Notes on crystals that contain cadmium: bulk modulus and mean nearest-neighbour distance

Here are 12 crystals that contain cadmium. For each one we give the bulk modulus and mean nearest-neighbour distance, calculated with PET-OMat-S in UPET 0.3.1.

| crystal | structure | bulk modulus (GPa) | mean nearest-neighbour distance (Å) |
|---|---|---|---|
| CdIr3N | Pm-3m | 232.54 | 2.2472 |
| CdCo3O4 | P3m1 | 113.21 | 2.0060 |
| LiCd2Ru | Heusler | 86.47 | 2.8127 |
| NbVZnCdO7 | P1 | 75.32 | 1.8497 |
| Zn3CdSe2S2 | Fmm2 | 58.18 | 2.4282 |
| MgCdS2 | P-4m2 | 53.82 | 2.4958 |
| Cd12Te2SeS9 | P31m | 47.85 | 2.5963 |
| ZnCd6HgSe8 | P1 | 45.51 | 2.6263 |
| Cd5Te2S3 | I-4m2 | 44.29 | 2.6697 |
| CaCdSeS | Pmm2 | 40.83 | 2.6598 |
| CdSnSbP | R3m | 36.91 | 2.6205 |
| BaMgCd4Sb4 | P2/m | 36.50 | 2.9848 |

In most cases a higher bulk modulus goes with a smaller mean nearest-neighbour distance. Compare LiCd2Ru with Cd12Te2SeS9. The bulk modulus is 86.47 GPa for LiCd2Ru and 47.85 GPa for Cd12Te2SeS9. By the tendency, you would expect the opposite of what we find: the mean nearest-neighbour distance of LiCd2Ru is larger, 2.8127 Å against 2.5963 Å. CdIr3N has the highest bulk modulus in the table, at 232.54 GPa. BaMgCd4Sb4 has the lowest bulk modulus, at 36.50 GPa.